The table lists 7 crystals of four elements with their maximum atomic spin moment, density of states near the Fermi level and degree of spin polarisation near the Fermi level, calculated with PBE in VASP 6.6.1. Prior to these calculations, all structures had been relaxed with PBEsol. Unlike the other columns, the mean atomic mass is fixed by the formula. Calculations of this kind do not show whether all of these crystals can be made. Some of them exist only on paper.

| crystal | max. spin moment of an atom (μB) | DOS within 0.2 eV of the Fermi level (states/eV per atom) | mean atomic mass (u) | degree of spin polarisation (%) |
|---|---|---|---|---|
| MnGaSe2Br (P2/m) | 4.23 | 0.207 | 72.5 | 20.7 |
| BaY2MnO5 (Immm) | 3.81 | 0.218 | 50.0 | 46.1 |
| Ba2NbFeO6 (P4/mmm) | 3.35 | 0.261 | 51.9 | 44.7 |
| CrCdTeS (P3m1) | 3.30 | 0.554 | 81.0 | 2.9 |
| Mn2GaCo4Ge (R-3m) | 2.81 | 0.402 | 61.0 | 88.7 |
| KMnIrAs2 (I-4m2) | 2.38 | 0.350 | 87.2 | 20.3 |
| NbCo3Cu3Os (P-4m2) | 1.03 | 1.037 | 81.3 | 19.9 |

A tendency is seen for the maximum atomic spin moment to be smaller in crystals whose density of states near the Fermi level is higher. Against the tendency, the maximum atomic spin moment of CrCdTeS is larger than that of KMnIrAs2 (3.30 μB against 2.38 μB), although CrCdTeS has the higher density of states near the Fermi level (0.554 states/eV per atom against 0.350 states/eV per atom). The largest maximum atomic spin moment in the table is found for MnGaSe2Br (4.23 μB), the smallest for NbCo3Cu3Os (1.03 μB).